The calculated maximum atomic spin moment, maximum gap near the Fermi level and substitution energy of a set of nitrogen-doped crystals that contain oxygen

Using PBE in CP2K, we calculated the maximum atomic spin moment, maximum gap near the Fermi level and substitution energy of 9 nitrogen-doped crystals that contain oxygen, and the results are collected in the table below.

| crystal | crystal structure | defect | max. spin moment of an atom (μB) | max. gap near the Fermi level (eV) | substitution energy (eV) |
|---|---|---|---|---|---|
| Ba2SrZr2SnO9 | Cmmm | N-doped, cell of 30 atoms | 0.89 | 2.50 | 4.951 |
| TiO2 | Pbcn | N-doped, cell of 24 atoms | 0.84 | 1.18 | 4.683 |
| SiO2 | P6_322 | N-doped, cell of 36 atoms | 0.84 | 4.28 | 5.239 |
| Ba2TiSnO6 | P4mm | N-doped, cell of 40 atoms | 0.83 | 1.60 | 4.934 |
| Li2TaNbO6 | R3 | N-doped, cell of 40 atoms | 0.77 | 2.60 | 5.226 |
| MgO | rock salt | N-doped, cell of 54 atoms | 0.76 | 3.53 | 5.820 |
| ZrCd2O4 | spinel | N-doped, cell of 28 atoms | 0.71 | 1.38 | 4.917 |
| ZrHfO4 | P-4m2 | N-doped, cell of 24 atoms | 0.71 | 2.84 | 5.349 |
| InGaZnO4 | R3m | N-doped, cell of 28 atoms | 0.63 | 0.72 | 4.793 |

For substitution energy, N-doped MgO sits at the upper end of the table with 5.820 eV and N-doped TiO2 at the lower end with 4.683 eV. Where the maximum gap near the Fermi level is larger, the substitution energy is usually higher as well. The trend is not without exceptions. The maximum gap near the Fermi level of N-doped TiO2 is larger than that of N-doped InGaZnO4, 1.18 eV compared with 0.72 eV, but the substitution energy of N-doped TiO2 is lower: 4.683 eV against 4.793 eV. All defects considered are neutral. Their energies are given for atoms swapped with the pure elements.